Computed work function and maximum atomic spin moment for films that contain cobalt

For 11 films that contain cobalt, I ran LDA calculations in VASP 6.6.1 and collected the work function and maximum atomic spin moment in the table below. These runs start from structures that had already been relaxed with PBEsol.

```
crystal         crystal structure                     film  work function (eV)  max. spin moment of an atom (μB)
MnCoSi(100)                  Pnma                    5.6 Å                4.33                               3.2
Fe2CoNi(110)               P4/mmm                    6.1 Å                5.17                               2.8
Fe4Co(001)                 I4/mmm                    7.0 Å                4.30                               2.8
CoRh(10-11)                  R-3m                    9.0 Å                5.17                               1.7
CaCo2As2(101)              I4/mmm                    7.4 Å                4.72                               0.0
AlCoCu(110)          half-Heusler                    7.7 Å                4.72                               1.6
AlCoCu3(001)                    –  10 Å, Co at the surface                4.90                               0.9
FeCo(010)                    Cmmm                    6.0 Å                5.25                               2.6
SrCo2P2(101)               I4/mmm                    3.5 Å                4.79                               0.6
Co2Pd7(311)                     –  10 Å, Co at the surface                4.94                               2.1
Ti2Co3Pt3(111)                  –   8 Å, Pt at the surface                5.64                               0.8
```

Sorting by work function does not put the maximum atomic spin moment in any recognizable order. Averaged over the 3 entries that contain iron, the maximum atomic spin moment is 2.7 μB. The remaining crystals average 1.4 μB. MnCoSi(100) has the largest maximum atomic spin moment in the table at 3.2 μB, and CaCo2As2(101) the smallest maximum atomic spin moment at 0.0 μB.